## Worked example: maximum atomic spin moments of crystals that contain aluminium

Below you will find 10 crystals that contain aluminium, together with their maximum atomic spin moments. These numbers were calculated using VASP 6.6.1 and SCAN. The crystal structures used here had already been relaxed with PBEsol, which is a different method. Only the mean atomic mass column was not calculated in this way: it is taken from the formula.

```
crystal,max. spin moment of an atom (μB),mean atomic mass (u)
AlCoCu2 (P4mm),1.1,53.3
AlFeNi3Pd3 (P-4m2),3.4,72.3
LaTiAl2O6 (I-42m),0.9,33.7
VAlHN2 (P-6m2),0.9,21.4
Al8Co3NiCu3Pt (Pmm2),0.8,52.3
PrAl2Ag2 (P4/nmm),2.1,82.1
ZrAlFe4 (F-43m),2.0,56.9
La2AlFeO6 (Fm-3m),0.9,45.7
ScTiAl2O6 (R3),0.9,24.3
AlFeBi2O6 (R3),4.1,59.7
```

The largest maximum atomic spin moment in this table is that of AlFeBi2O6, 4.1 μB, while the smallest is that of Al8Co3NiCu3Pt, 0.8 μB. As a rule, crystals with a larger maximum atomic spin moment also have a higher mean atomic mass, though there are exceptions. Compare VAlHN2 with Al8Co3NiCu3Pt. Although VAlHN2 has the larger maximum atomic spin moment of the two (0.9 μB and 0.8 μB), its mean atomic mass of 21.4 u is lower than the 52.3 u of Al8Co3NiCu3Pt. Among the crystals in the table, 4 contain iron. Their mean maximum atomic spin moment is 2.6 μB, whereas the mean for the others is 1.1 μB. A calculation like this says nothing about whether all of these crystals can be made. Some exist only on paper.